**Computed densities of states near the Fermi level for crystals that contain antimony**

The densities of states near the Fermi level of 6 crystals that contain antimony were computed at the PBE+SOC level with FLEUR MaX-R8.1. The table below gives the results. The calculations used structures relaxed beforehand with PBEsol. The mean atomic mass in the table was not a calculated result but followed from the formula.

| crystal | structure | DOS within 0.2 eV of the Fermi level (states/eV per atom) | mean atomic mass (u) |
|---|---|---|---|
| ScSb | rock salt | 0.185 | 83 |
| GaInSb2 | P4/mmm | 0.524 | 107 |
| InSb | rock salt | 0.551 | 118 |
| YAgSb2 | P4/nmm | 0.274 | 110 |
| NaZnSb | P4/nmm | 0.097 | 70 |
| NaAg4Sb2 | R-3m | 0.287 | 100 |

The highest density of states near the Fermi level in the table belonged to InSb (0.551 states/eV per atom), the lowest to NaZnSb (0.097 states/eV per atom). The mean atomic mass mostly rose with the density of states near the Fermi level across the table. An exception appeared between GaInSb2 and YAgSb2. The density of states near the Fermi level was 0.524 states/eV per atom for GaInSb2 and 0.274 states/eV per atom for YAgSb2, but the mean atomic mass was 107 u and 110 u, so the mean atomic mass of GaInSb2 was lower.